# Calculated minimum direct gap and ionisation energy of films that contain bismuth

The table below lists the calculated minimum direct gap and ionisation energy of 11 films that contain bismuth. All values were obtained with PBE in Quantum ESPRESSO. The calculations start from structures that had already been relaxed with PBEsol.

| crystal | crystal structure | film | minimum direct gap (eV) | ionisation energy (eV) |
|---|---|---|---|---|
| NaBiS2(11-20) | R-3m | 8.1 Å | 2.0 | 4.8 |
| Bi2SO2(100) | I4/mmm | 3.8 Å | 1.7 | 5.0 |
| TlBiTeSe(11-20) | R3m | 8.7 Å | 1.1 | 4.6 |
| AgBiPI(11-20) | R3m | 8.1 Å | 1.0 | 4.9 |
| Bi2Se2O(100) | P4/nmm | 8.1 Å | 0.9 | 5.2 |
| Al3BiAs2(100) | I-4m2 | 8.3 Å | 0.9 | 4.5 |
| CaMg2Bi2(11-20) | P-3m1 | 9.5 Å | 0.6 | 4.1 |
| B3BiSbAs(11-20) | P3m1 | 7.3 Å | 0.6 | 4.6 |
| Sc4Ga3Bi2N9(10-10) | – | 8 Å, Bi at the surface | 0.4 | 4.2 |
| Cd2BiAs(010) | – | 8 Å, Bi at the surface | 0.4 | 4.0 |
| BiSb(11-20) | R3m | 6.7 Å | 0.3 | 4.4 |

The ionisation energy ranges from 4.0 eV for Cd2BiAs(010) up to 5.2 eV for Bi2Se2O(100). The minimum direct gap and the ionisation energy largely move together, so a larger minimum direct gap mostly comes with a higher ionisation energy. The trend does not hold for NaBiS2(11-20) and Bi2Se2O(100). Although the minimum direct gap of NaBiS2(11-20), 2.0 eV, is larger than that of Bi2Se2O(100), 0.9 eV, its ionisation energy is lower, at 4.8 eV against 5.2 eV.